Each row of the table is one of 7 crystals of space group P4/mmm, and the columns give the lattice parameter a and product of resistivity and mean free path. These numbers were not measured but calculated, with r2SCAN+rVV10 in the unnamed plane-wave code.

| crystal | a (Å) | resistivity × mean free path (×10⁻¹⁶ Ω m²) |
|---|---|---|
| NbAlRh2 | 2.880 | 8.36 |
| RhW | 2.728 | 7.79 |
| IrW | 2.750 | 8.22 |
| AlRh2W | 2.815 | 13.86 |
| CuW | 2.676 | 7.62 |
| Al3Cu2Ag | 2.804 | 9.30 |
| AlCuPt2 | 3.954 | 20.11 |

The crystal with the largest product of resistivity and mean free path is AlCuPt2 (20.11 ×10⁻¹⁶ Ω m²), and the one with the smallest product of resistivity and mean free path is CuW (7.62 ×10⁻¹⁶ Ω m²). As a rule, crystals with a larger product of resistivity and mean free path also have a larger lattice parameter a, though the rule does not hold in every case. AlRh2W does not follow this pattern. Its product of resistivity and mean free path of 13.86 ×10⁻¹⁶ Ω m² is larger than the 8.36 ×10⁻¹⁶ Ω m² of NbAlRh2, yet its lattice parameter a, 2.815 Å, is smaller than that of NbAlRh2 (2.880 Å). If we pick out the 4 crystals that contain aluminium, their mean product of resistivity and mean free path comes to 12.91 ×10⁻¹⁶ Ω m². The others have a mean product of resistivity and mean free path of 7.88 ×10⁻¹⁶ Ω m².